Computed Young's modulus and elastic constant C33 of selected crystals of space group P4/mmm that contain oxygen

For 10 crystals of space group P4/mmm that contain oxygen, the Young's modulus and elastic constant C33 given here were calculated with PET-OMAD-S, using UPET.

| crystal | Young's modulus (GPa) | C33 (GPa) |
|---|---|---|
| LuBi2IO4 | 100.7 | 52 |
| LuBi2ClO4 | 114.3 | 103 |
| LuBi2BrO4 | 116.2 | 99 |
| SrAgO2 | 122.1 | 119 |
| SrCuO2 | 166.4 | 169 |
| Ba2VInO6 | 197.7 | 226 |
| Ba2NbInO6 | 202.9 | 224 |
| Sr2ScNbO6 | 215.5 | 293 |
| Sr2ScVO6 | 229.8 | 319 |
| CrMoO6 | 293.7 | 541 |

Taken as a whole, the table shows a tendency for the elastic constant C33 to be higher in crystals whose Young's modulus is higher. For LuBi2BrO4 (Young's modulus 116.2 GPa, elastic constant C33 99 GPa) and LuBi2ClO4 (Young's modulus 114.3 GPa, elastic constant C33 103 GPa), the tendency fails: the higher Young's modulus belongs to LuBi2BrO4, yet its elastic constant C33 is lower. The series LuBi2ClO4 114.3 GPa, LuBi2BrO4 116.2 GPa, LuBi2IO4 100.7 GPa replaces one element by the next heavier one in its group, yet the Young's modulus does not change in one direction throughout. Among the 3 crystals that contain lutetium, the Young's modulus averages 110.4 GPa, while the others average 204.0 GPa. Among these crystals, CrMoO6 has the highest Young's modulus, at 293.7 GPa, and LuBi2IO4 the lowest, at 100.7 GPa.